Here you will find 8 point defects in crystals that contain oxygen, each with its maximum atomic spin moment and density of states near the Fermi level as calculated in VASP 6.6.1 at the PBEsol level.

<table>
<tr><th>crystal</th><th>crystal structure</th><th>defect</th><th>max. spin moment of an atom (μB)</th><th>DOS within 0.4 eV of the Fermi level (states/eV per atom)</th></tr>
<tr><td>Ba3SrCo4O12</td><td>Pm</td><td>25% Fe</td><td>1.95</td><td>0.36</td></tr>
<tr><td>MgFe4GeO8</td><td>F-43m</td><td>O vacancy (next to 3 Fe and 1 Mg), cell of 27 atoms</td><td>3.83</td><td>0.50</td></tr>
<tr><td>TiVO4</td><td>Cmmm</td><td>25% Cl</td><td>1.62</td><td>0.57</td></tr>
<tr><td>Sr3Fe2CuO6</td><td>P4/mmm</td><td>O vacancy (next to 2 Fe), cell of 47 atoms</td><td>2.85</td><td>0.45</td></tr>
<tr><td>Ca2Co2O5</td><td>Pbam</td><td>Zn-doped, cell of 36 atoms</td><td>1.80</td><td>0.57</td></tr>
<tr><td>In2CuO4</td><td>spinel</td><td>Co-doped, cell of 28 atoms</td><td>0.65</td><td>0.55</td></tr>
<tr><td>Li2MnFeO4</td><td>Pmm2</td><td>25% Mg</td><td>3.74</td><td>0.41</td></tr>
<tr><td>Ti5VO10</td><td>Amm2</td><td>5% N</td><td>1.94</td><td>0.54</td></tr>
</table>

The O vacancy in MgFe4GeO8 has the largest maximum atomic spin moment in the table, at 3.83 μB, and Co-doped In2CuO4 the smallest, at 0.65 μB. As a rule, the density of states near the Fermi level goes down as the maximum atomic spin moment goes up, though not in every case. It does not hold for the O vacancy in MgFe4GeO8 and Ba3SrCo4O12 with 25% Fe. Here the crystal with the larger maximum atomic spin moment, the O vacancy in MgFe4GeO8 (3.83 μB against 1.95 μB), is also the one whose density of states near the Fermi level is higher (0.50 states/eV per atom against 0.36 states/eV per atom). With a maximum atomic spin moment of 1.95 μB, Ba3SrCo4O12 with 25% Fe is very close to Ti5VO10 with 5% N at 1.94 μB. In density of states near the Fermi level, however, the two are well apart, at 0.36 states/eV per atom and 0.54 states/eV per atom.